We calculated the ionisation energy, band gap and electron affinity of 7 films with (110) faces with optB86b-vdW, using VASP 6.6.1. The results are listed below. These calculations start from structures relaxed with PBEsol.

| crystal | crystal structure | film | ionisation energy (eV) | band gap (eV) | electron affinity (eV) |
|---|---|---|---|---|---|
| GaN(110) | zinc blende | 11.1 Å | 6.0 | 1.548 | 4.42 |
| GeSe2(110) | I-42d | 10.2 Å | 6.2 | 1.387 | 4.77 |
| BaTiS4(110) | C2/c | 12.7 Å | 4.9 | 1.319 | 3.62 |
| InP(110) | zinc blende | 12.5 Å | 5.3 | 1.060 | 4.24 |
| InCuTe2(110) | I-42d | 8.7 Å | 4.9 | 0.769 | 4.08 |
| AlSb(110) | zinc blende | 17.5 Å | 5.0 | 0.640 | 4.32 |
| LiAsSe2(110) | C2/m | 10.9 Å | 5.2 | 0.523 | 4.69 |

Compared pair by pair, the crystal whose electron affinity is larger usually has the higher ionisation energy too. The tendency does not hold for AlSb(110) and InP(110). Although AlSb(110) has a larger electron affinity (4.32 eV against 4.24 eV), its ionisation energy of 5.0 eV is lower than the 5.3 eV of InP(110). Of all entries, GeSe2(110) has the largest electron affinity (4.77 eV) and BaTiS4(110) the smallest electron affinity (3.62 eV).